### Shear modulus and volume per atom for crystals that contain tin

The shear modulus and volume per atom of 13 crystals that contain tin were calculated with rigid-ion Morse in LAMMPS and are listed below.

| crystal | structure | shear modulus (GPa) | volume per atom (Å³) |
|---|---|---|---|
| Li8SnO6 | P6_3cm | 21.3 | 10.10 |
| Mg4SiSnO8 | P2/m | 76.1 | 10.27 |
| Mg3ZnSi2Sn2O12 | R3 | 70.7 | 10.28 |
| AlCuSn2O6 | R3 | 67.8 | 10.35 |
| TiNi2SnO6 | R3 | 77.5 | 10.81 |
| SiSn3O8 | P2/m | 115.0 | 11.02 |
| Zr2SiSnO8 | P-1 | 118.9 | 11.40 |
| ZnSi2SnO7 | C2 | 80.5 | 11.47 |
| TiZn2SnO6 | C2/m | 80.8 | 12.09 |
| Zr2Sn3O10 | Cmmm | 116.0 | 12.30 |
| Ba2CaSn3O9 | Cmmm | 89.8 | 13.67 |
| Ba2SrZrSn2O9 | P3m1 | 94.1 | 14.11 |
| BaSrZrSnO6 | P4mm | 97.4 | 14.19 |

Crystals with a higher shear modulus mostly have a larger volume per atom as well. This does not hold for Zr2SiSnO8 and Ba2CaSn3O9. The shear modulus of Zr2SiSnO8, 118.9 GPa, exceeds the 89.8 GPa of Ba2CaSn3O9, but the volume per atom of Zr2SiSnO8 is smaller: 11.40 Å³ against 13.67 Å³.